Longitudinal speed of sound and elastic constant C33 of crystals of space group P3m1 that contain arsenic

Below are calculated values of longitudinal speed of sound and elastic constant C33 for 11 crystals of space group P3m1 that contain arsenic. The calculations used PET-MAD-S 1.6 in UPET. The mean atomic mass needs no calculation. The formula fixes it.

| crystal | longitudinal speed of sound (km/s) | C33 (GPa) | mean atomic mass (u) |
|---|---|---|---|
| AlB5As2P4 | 8.59 | 325.5 | 29.6 |
| B4Sb2AsP | 7.04 | 336.7 | 49.1 |
| Ga2InAsN2 | 5.40 | 223.6 | 59.5 |
| Al4Sb2AsP | 5.32 | 132.4 | 57.2 |
| In4AsP3 | 4.53 | 124.6 | 78.4 |
| InBSbAs | 4.52 | 178.3 | 80.6 |
| Ga4Sb2AsP | 4.51 | 133.5 | 78.5 |
| Ga2InAs3 | 4.41 | 124.4 | 79.8 |
| Ga5InSb4As2 | 4.12 | 108.4 | 91.7 |
| AlGaIn4Sb2As4 | 4.05 | 100.3 | 91.6 |
| GaInSbAs | 4.04 | 112.7 | 95.3 |

The elastic constant C33 ranges from 100.3 GPa for AlGaIn4Sb2As4 to 336.7 GPa for B4Sb2AsP. A higher longitudinal speed of sound usually goes with a higher elastic constant C33 here. This is a tendency, not a strict rule. Compare Al4Sb2AsP with InBSbAs. The longitudinal speed of sound of Al4Sb2AsP is higher, at 5.32 km/s versus 4.52 km/s. Its elastic constant C33, at 132.4 GPa versus 178.3 GPa, is lower all the same. Along B4Sb2AsP 336.7 GPa, Al4Sb2AsP 132.4 GPa, Ga4Sb2AsP 133.5 GPa, only one element changes, each time to the next one down its group. The elastic constant C33 goes up at some steps and down at others.